For 7 crystals of space group I-42m, the table reports the melting point, density, mean nearest-neighbour distance and band gap as calculated with PBEsol in Quantum ESPRESSO. Melting was simulated with a machine-learned potential, and the result corrected to PBEsol.

| crystal | melting point (K) | density (g/cm³) | mean nearest-neighbour distance (Å) | band gap (eV) |
|---|---|---|---|---|
| Cu2HgSnSe4 | 696.9 | 6.55 | 2.450 | 0.0 |
| Ag2HgSnSe4 | 588.2 | 6.48 | 2.591 | 0.0 |
| CdAg2SnSe4 | 654.4 | 5.86 | 2.585 | 0.0 |
| CdCu2SnSe4 | 738.2 | 5.82 | 2.448 | 0.0 |
| Cu2ZnSnSe4 | 781.5 | 5.74 | 2.418 | 0.0 |
| Cu2HgGeS4 | 966.2 | 5.63 | 2.301 | 0.0 |
| CdCu2SnS4 | 914.8 | 4.88 | 2.331 | 0.0 |

At 6.55 g/cm³, the density of Cu2HgSnSe4 is the highest in the table. The lowest density belongs to CdCu2SnS4, with 4.88 g/cm³. Crystals with a higher melting point tend to have a lower density, though not in every case.

Cu2HgSnSe4 runs against this trend. Its melting point is higher than that of Ag2HgSnSe4 (696.9 K against 588.2 K), yet its density is higher (6.55 g/cm³ against 6.48 g/cm³). Among the crystals that contain mercury, 3 in number, the density averages 6.22 g/cm³. Among the rest it averages 5.58 g/cm³.